Calculations with AM05 in SIESTA 5.4.2 gave the formation energy, density and volume per atom shown here. The table contains 9 crystals of three elements. The mean atomic mass is not a result of the calculations. It follows from the formula.

\begin{tabular}{lrrrrr}
\hline
crystal & structure & mean atomic mass (u) & formation energy (eV/atom) & density (g/cm³) & volume per atom (Å³) \\
\hline
GeSnPb12 & R3m & 191 & 0.2819 & 7.820 & 40.61 \\
Pb2SeS & Pmm2 & 131 & -0.6051 & 7.844 & 27.81 \\
Sn5Te4S & I4/mmm & 114 & -0.3124 & 6.223 & 30.31 \\
Ca2ZnTe3 & P6\_322 & 88 & -1.0560 & 4.980 & 29.36 \\
TiNiSb & half-Heusler & 76 & -0.4526 & 7.467 & 16.93 \\
Ca2SbBr & P-6m2 & 70 & -1.3185 & 3.136 & 37.31 \\
BaCu2S2 & I4/mmm & 66 & -0.9980 & 5.858 & 18.62 \\
AlInO3 & R3c & 38 & -2.2575 & 6.142 & 10.26 \\
TiSiO4 & I-4m2 & 23 & -2.8182 & 3.830 & 10.11 \\
\hline
\end{tabular}

The largest value of the volume per atom is 40.61 Å³, for GeSnPb12. The smallest is 10.11 Å³, for TiSiO4. In most cases, the crystal with the larger volume per atom also has the higher mean atomic mass. Some pairs break this pattern. Ca2SbBr and Pb2SeS go against this tendency. Ca2SbBr has the larger volume per atom of the two (37.31 Å³ against 27.81 Å³). Yet its mean atomic mass is lower (70 u against 131 u).